The following table gives maximum zone-centre phonon frequency without LO shift and shear modulus for each of 17 crystals of space group P-4m2 that contain nitrogen, as calculated at the PET-OMat-S level in UPET 0.3.1. The results here do not indicate whether every crystal listed can be made. Several may exist only on paper.

```
crystal,"max. phonon at Γ, no LO shift (cm⁻¹)",shear modulus (GPa)
Li12CrMoN8,882,69
ScAl5N6,805,95
ScAlGa2N4,730,77
Pt2NCl,709,24
ScGa5N6,699,81
V3Ga2Ni3N2,609,74
GaInN2,589,76
Cd2Co3Ni3N2,576,75
KLiZrN2,575,24
MgSnN2,573,64
CdSnN2,541,51
Zr8N5,528,83
KLiSnN2,524,21
NaVCuN2,520,33
NbFeN2,519,24
KNbCuN2,437,20
In6Sb5N,284,19
```

The highest shear modulus in the table belongs to ScAl5N6, at 95 GPa, and the lowest to In6Sb5N, at 19 GPa. There is a general tendency for the shear modulus to be higher in crystals whose maximum zone-centre phonon frequency without LO shift is higher.

Against this trend, Pt2NCl has a higher maximum zone-centre phonon frequency without LO shift than Zr8N5 (709 cm⁻¹ versus 528 cm⁻¹), and still the shear modulus of Pt2NCl is lower: 24 GPa against 83 GPa. Crystals that contain potassium, of which there are 3, show a mean shear modulus of 22 GPa, while the other crystals average 60 GPa. Although Zr8N5 and NbFeN2 are very close in maximum zone-centre phonon frequency without LO shift, at 528 cm⁻¹ and 519 cm⁻¹, their values of the shear modulus, 83 GPa and 24 GPa, are clearly apart.